## Computed Poisson's ratio, shear modulus, mean nearest-neighbour distance and bulk modulus for a set of crystals of space group P-3m1

Listed in this table are 10 crystals of space group P-3m1, together with their Poisson's ratio, shear modulus, mean nearest-neighbour distance and bulk modulus. All values were calculated with rVV10 using the unnamed plane-wave code.

\begin{tabular}{lrrrr}
\hline
crystal & Poisson's ratio & shear modulus (GPa) & mean nearest-neighbour distance (Å) & bulk modulus (GPa) \\
\hline
Nb3SnS8 & 0.22 & 26.8 & 2.52 & 39.4 \\
WTeSe & 0.22 & 30.8 & 2.65 & 45.5 \\
Zr2Te3Se & 0.24 & 18.8 & 2.85 & 29.4 \\
WMoSe4 & 0.24 & 32.4 & 2.57 & 50.6 \\
Ge2Sb2Se5 & 0.24 & 27.2 & 2.85 & 42.8 \\
ZrTeSe & 0.24 & 20.0 & 2.81 & 31.8 \\
SbTe & 0.25 & 22.2 & 3.08 & 36.9 \\
TaNbS4 & 0.26 & 31.0 & 2.50 & 53.0 \\
In2Ge2S5 & 0.30 & 18.7 & 2.58 & 40.4 \\
Ga2Fe2O5 & 0.31 & 44.3 & 1.97 & 104.1 \\
\hline
\end{tabular}

Of the crystals in the table, SbTe has the largest mean nearest-neighbour distance, at 3.08 Å, and Ga2Fe2O5 the smallest, at 1.97 Å. As a rule, the mean nearest-neighbour distance and the bulk modulus move in opposite directions in this table, although individual crystals may depart from this. An exception is found in WTeSe and Nb3SnS8. The mean nearest-neighbour distance of WTeSe is larger (2.65 Å against 2.52 Å), but its bulk modulus, at 45.5 GPa, is higher than that of Nb3SnS8, at 39.4 GPa.